## Calculated shear modulus, formation energy and bulk modulus for crystals of space group P-6m2

Calculations with PBEsol in Quantum ESPRESSO were carried out for 12 crystals of space group P-6m2, and the resulting shear modulus, formation energy and bulk modulus are collected in the table. No calculation is needed for the mean atomic mass, which is fixed by the formula of each crystal.

| crystal | mean atomic mass (u) | shear modulus (GPa) | formation energy (eV/atom) | bulk modulus (GPa) |
|---|---|---|---|---|
| Pb3Te2Se | 159.3 | 21 | −0.374 | 46.16 |
| OsRe7 | 186.7 | 207 | −0.030 | 399.77 |
| Zr3MoN4 | 53.2 | 117 | −1.471 | 281.89 |
| Sc7Ti | 45.3 | 36 | 0.042 | 62.63 |
| Ga2InCuO4 | 47.7 | 65 | −1.453 | 149.46 |
| NiRu3 | 90.5 | 162 | 0.069 | 307.88 |
| NiRh3 | 91.9 | 106 | 0.079 | 276.40 |
| Nb3MoN4 | 53.8 | 185 | −1.096 | 349.51 |
| ScTi7 | 47.5 | 52 | 0.026 | 108.33 |
| TaW2N3 | 98.4 | 194 | −0.633 | 392.67 |
| VMo3N4 | 49.4 | 214 | −0.770 | 374.92 |
| Fe3N | 45.4 | 122 | −0.100 | 245.39 |

Where a crystal has a higher shear modulus than another, its bulk modulus is in most cases higher as well. A counterexample is given by VMo3N4 and OsRe7. Although VMo3N4 has the higher shear modulus (214 GPa against 207 GPa), a lower bulk modulus is obtained for it (374.92 GPa against 399.77 GPa). A mean bulk modulus of 328.88 GPa is obtained for the 5 crystals that contain nitrogen, compared with 192.95 GPa for the others. Of all entries, OsRe7 has the highest bulk modulus, at 399.77 GPa, while Pb3Te2Se has the lowest bulk modulus, at 46.16 GPa.